**Calculated values of maximum zone-centre phonon frequency without LO shift, mean nearest-neighbour distance and minimum direct gap for crystals of space group I4/mmm**

We calculated the maximum zone-centre phonon frequency without LO shift, mean nearest-neighbour distance and minimum direct gap of 9 crystals of space group I4/mmm with PBE in the unnamed plane-wave code. The table reports the results. The formula alone fixes the mean atomic mass listed in the table.

| crystal | max. phonon at Γ, no LO shift (cm⁻¹) | mean nearest-neighbour distance (Å) | minimum direct gap (eV) | mean atomic mass (u) |
|---|---|---|---|---|
| Cs3Na2Br5 | 144.36 | 3.272 | 3.6 | 84.42 |
| Cs2RbF3 | 187.09 | 2.917 | 5.4 | 68.05 |
| ZnPb2Cl6 | 267.30 | 2.682 | 2.8 | 76.94 |
| Li2PbSb2O7 | 689.49 | 2.064 | 1.0 | 48.05 |
| NaLiO | 560.95 | 2.030 | 0.4 | 15.31 |
| Li2Nb2ZnO7 | 784.77 | 2.030 | 1.2 | 31.42 |
| BaO2 | 876.52 | 1.900 | 2.3 | 56.44 |
| SrO2 | 887.26 | 1.878 | 3.1 | 39.87 |
| CaO2 | 862.82 | 1.823 | 2.9 | 24.03 |

Among these crystals, SrO2 reaches the highest maximum zone-centre phonon frequency without LO shift. The crystal with the lowest maximum zone-centre phonon frequency without LO shift is Cs3Na2Br5. The maximum zone-centre phonon frequency without LO shift and the mean nearest-neighbour distance broadly run in opposite directions. The tendency does not hold for Li2PbSb2O7 and NaLiO. Although the maximum zone-centre phonon frequency without LO shift is higher for Li2PbSb2O7, at 689.49 cm⁻¹ compared with 560.95 cm⁻¹, its mean nearest-neighbour distance of 2.064 Å is larger than the 2.030 Å of NaLiO.